Mean nearest-neighbour distance and effective electron mass computed for a set of crystals that contain germanium

We calculated mean nearest-neighbour distance and effective electron mass for 9 crystals that contain germanium. All values come from PBE calculations carried out in CP2K 2026.2.

```
crystal            mean nearest-neighbour distance (Å)  electron mass (mₑ)
GePbB2O6 (R-3)                                   1.567                0.54
HfSi2GeO8 (P3)                                   1.664                0.71
GeSnO4 (Pmn2_1)                                  1.967                0.16
Si3Ge7 (R3m)                                     2.435                0.13
Si3GeO8 (C2/m)                                   1.788                0.40
CaLi2GeO4 (I-42m)                                1.908                0.47
Si2GeCO8 (P3)                                    1.536                0.85
TiGeO4 (Pmmm)                                    1.932                0.41
HfGeO4 (Pc)                                      1.893                0.54
```

Of all the entries, Si2GeCO8 reaches the largest effective electron mass and Si3Ge7 the smallest, with 0.85 mₑ and 0.13 mₑ respectively. In most pairs of crystals, the one with the larger effective electron mass has the smaller mean nearest-neighbour distance. The tendency does not hold for CaLi2GeO4 and Si3GeO8. Although the effective electron mass of CaLi2GeO4 is larger (0.47 mₑ compared with 0.40 mₑ), its mean nearest-neighbour distance of 1.908 Å is larger than the 1.788 Å of Si3GeO8.